Calculated density of states near the Fermi level and Fermi velocity of crystals that contain rhodium

The density of states near the Fermi level and Fermi velocity given here for 9 crystals that contain rhodium come from PBE calculations in GPAW. Structures had been relaxed with PBEsol before these calculations. The formula, not the calculation, gives the mean atomic mass.

| crystal | structure | DOS within 0.2 eV of the Fermi level (states/eV per atom) | mean atomic mass (u) | mean Fermi velocity (×10⁵ m/s) |
|---|---|---|---|---|
| RhSn | NiAs type | 0.37 | 110.8 | 7.7 |
| RhTe2 | CdI2 type | 0.54 | 119.4 | 6.4 |
| Al3Rh | P-6m2 | 0.49 | 46.0 | 5.3 |
| RhTe | NiAs type | 0.61 | 115.3 | 5.1 |
| PtRh | R-3m | 1.68 | 149.0 | 4.3 |
| Co2RhRu | P3m1 | 1.05 | 80.5 | 3.6 |
| PdRh | P4/mmm | 1.76 | 104.7 | 3.6 |
| Co2NiRh | P3m1 | 1.11 | 69.9 | 2.9 |
| AlCoNiRh | I-4m2 | 1.00 | 61.9 | 2.6 |

The highest density of states near the Fermi level belongs to PdRh (1.76 states/eV per atom), the lowest density of states near the Fermi level to RhSn (0.37 states/eV per atom). Where the Fermi velocity is higher, the density of states near the Fermi level is mostly lower. PtRh and AlCoNiRh run against the tendency. PtRh has the higher Fermi velocity, 4.3 ×10⁵ m/s against 2.6 ×10⁵ m/s, yet the higher density of states near the Fermi level, 1.68 states/eV per atom against 1.00 states/eV per atom.